Using VASP 6.6.1 with PBEsol, we computed ionisation energy, mean nearest-neighbour distance and minimum direct gap for 14 films that contain tellurium. The values follow.

| crystal | crystal structure | film | ionisation energy (eV) | mean nearest-neighbour distance (Å) | minimum direct gap (eV) |
|---|---|---|---|---|---|
| AgSbTe2(11-20) | R-3m | 4.3 Å | 4.28 | 2.700 | 0.7 |
| NaSbTe2(11-20) | R-3m | 6.5 Å | 4.36 | 3.041 | 0.2 |
| Pb3TeSeS(100) | I4mm | 6.5 Å | 4.49 | 2.784 | 0.7 |
| BiSb3Te4Se2(010) | Cm | 4.2 Å | 4.83 | 2.698 | 1.3 |
| Zn2TeSe(110) | – | 8 Å, Te at the surface | 5.04 | 2.435 | 1.7 |
| In2TeC(11-20) | R3m | 3.9 Å | 5.05 | 2.288 | 1.3 |
| HgCdTe2(110) | Pmc2_1 | 8.0 Å | 5.10 | 2.751 | 1.0 |
| Hg5TeSe4(100) | I-4m2 | 4.4 Å | 5.16 | 2.602 | 1.0 |
| Zn3Cd2Te2S3(11-20) | R3m | 8.2 Å | 5.42 | 2.391 | 1.6 |
| MgCd2Te3(010) | Imm2 | 6.9 Å | 5.56 | 2.765 | 1.8 |
| Mg4TeSeS2(11-20) | P3m1 | 10.5 Å | 5.60 | 2.465 | 2.3 |
| Cd4TeSeS2(010) | Cm | 6.4 Å | 5.73 | 2.538 | 1.8 |
| Mg3Te2S(11-20) | P3m1 | 8.7 Å | 5.83 | 2.570 | 2.4 |
| Zn4TeS3(11-20) | P3m1 | 3.9 Å | 5.94 | 2.279 | 2.9 |

- The minimum direct gap spans from 0.2 eV for NaSbTe2(11-20) to 2.9 eV for Zn4TeS3(11-20).
- A larger minimum direct gap mostly goes with a higher ionisation energy.
- An exception: Zn2TeSe(110) has the larger minimum direct gap (1.7 eV against 1.0 eV for Hg5TeSe4(100)) but a lower ionisation energy (5.04 eV against 5.16 eV).
- The 3 crystals that contain antimony have a mean minimum direct gap of 0.7 eV, the others one of 1.7 eV.